### Density of states near the Fermi level and Fermi velocity of crystals that contain carbon

This table brings together 11 crystals that contain carbon and reports their density of states near the Fermi level and Fermi velocity, which we compute with LDA in FLEUR. The structures we use had previously been relaxed with a different method, PBEsol. The formula alone determines the mean atomic mass, so this column is not a calculated result.

| crystal | structure | mean atomic mass (u) | DOS within 0.2 eV of the Fermi level (states/eV per atom) | mean Fermi velocity (×10⁵ m/s) |
|---|---|---|---|---|
| TiVC2 | P4/mmm | 31 | 0.421 | 4.32 |
| ScNbC2 | P4/mmm | 40 | 0.174 | 4.65 |
| NbVCN | P3m1 | 42 | 0.507 | 3.68 |
| TiNbSiC | R3m | 45 | 0.593 | 4.20 |
| NbVC | P3m1 | 52 | 0.621 | 2.34 |
| VMoC | P3m1 | 53 | 0.476 | 4.68 |
| MoC | NiAs type | 54 | 0.373 | 4.29 |
| MoC | zinc blende | 54 | 0.591 | 3.85 |
| Ge3C | P3m1 | 57 | 0.221 | 4.59 |
| TiTaCN | P4/mmm | 64 | 0.343 | 7.89 |
| NbWSiC | P3m1 | 79 | 0.664 | 2.96 |

The table shows a tendency for the Fermi velocity to decrease as the density of states near the Fermi level increases. One exception involves TiNbSiC and NbVCN. Although TiNbSiC has the higher density of states near the Fermi level, with 0.593 states/eV per atom against 0.507 states/eV per atom, its Fermi velocity of 4.20 ×10⁵ m/s is higher than that of NbVCN, 3.68 ×10⁵ m/s. We also find the reverse behaviour for VMoC and MoC (NiAs type): the density of states near the Fermi level of VMoC (0.476 states/eV per atom) is higher than that of MoC (NiAs type) (0.373 states/eV per atom), but the Fermi velocity of VMoC (4.68 ×10⁵ m/s) is higher than that of MoC (NiAs type) (4.29 ×10⁵ m/s). At the top of the range in density of states near the Fermi level stands NbWSiC with 0.664 states/eV per atom. At the bottom stands ScNbC2 with 0.174 states/eV per atom.